Using MACE 0.3.16 at the MACE-MPA-0 level, we obtain the elastic constant C12 and minimum optical phonon frequency for 16 crystals of space group P-4m2. The table below summarizes them.

```
crystal,C12 (GPa),min. optical phonon at Γ (cm⁻¹)
AlGaIn2Sb4,19,42.6
LiTlSnSb2,20,33.3
La2MoSbTe2,47,14.7
ZrSnC2,54,94.2
RbVCuN2,66,37.3
GaAu2Sn2Sb,67,26.9
Zr2InBiTe2,84,58.5
Ni3Cu3Sb2,103,69.8
ZrSnS4,112,35.3
Mn2Ni3Pd3,136,103.1
Mn2Co3Pd3,137,102.0
MnCo3Ni3Pt,138,118.7
FeCo3Cu3Mo,140,113.6
NbFeCo3Cu3,159,114.8
MnFeNi3Pt3,175,90.4
NbVO4,259,72.2
```

The elastic constant C12 spans a range from 19 GPa for AlGaIn2Sb4 to 259 GPa for NbVO4. The table shows a general tendency for the elastic constant C12 to rise as the minimum optical phonon frequency rises. ZrSnC2 and ZrSnS4 depart from the trend. With a minimum optical phonon frequency of 94.2 cm⁻¹, ZrSnC2 exceeds ZrSnS4 (35.3 cm⁻¹), yet the elastic constant C12 of ZrSnC2, 54 GPa, is lower than that of ZrSnS4, 112 GPa. For the 5 crystals that contain antimony, the elastic constant C12 averages 51 GPa. The remaining crystals average 133 GPa. These calculations leave open whether each of the crystals can actually be made, and some are known only on paper.